# Computed density and Young's modulus for crystals of space group Pmn2_1

Calculations with r2SCAN, carried out in the unnamed code, provide the density and Young's modulus of the 10 crystals of space group Pmn2_1 listed below.

| crystal | density (g/cm³) | Young's modulus (GPa) |
|---|---|---|
| VWC | 11.78 | 416 |
| ZrTiSi2 | 5.00 | 249 |
| GdYSc2O6 | 5.79 | 229 |
| FeTeS | 6.91 | 221 |
| HfTiNi2Sn2 | 8.96 | 203 |
| FeAsI | 7.26 | 151 |
| Ge7C | 5.44 | 142 |
| SiGe7 | 4.97 | 138 |
| NbVO4 | 4.73 | 135 |
| Al2AsP | 3.06 | 121 |

As a rule, though not without exceptions, the crystals with the higher density are also those with the higher Young's modulus. One exception is FeAsI, compared with ZrTiSi2. Although the density of FeAsI is higher (7.26 g/cm³ against 5.00 g/cm³), its Young's modulus (151 GPa) is lower than that of ZrTiSi2 (249 GPa).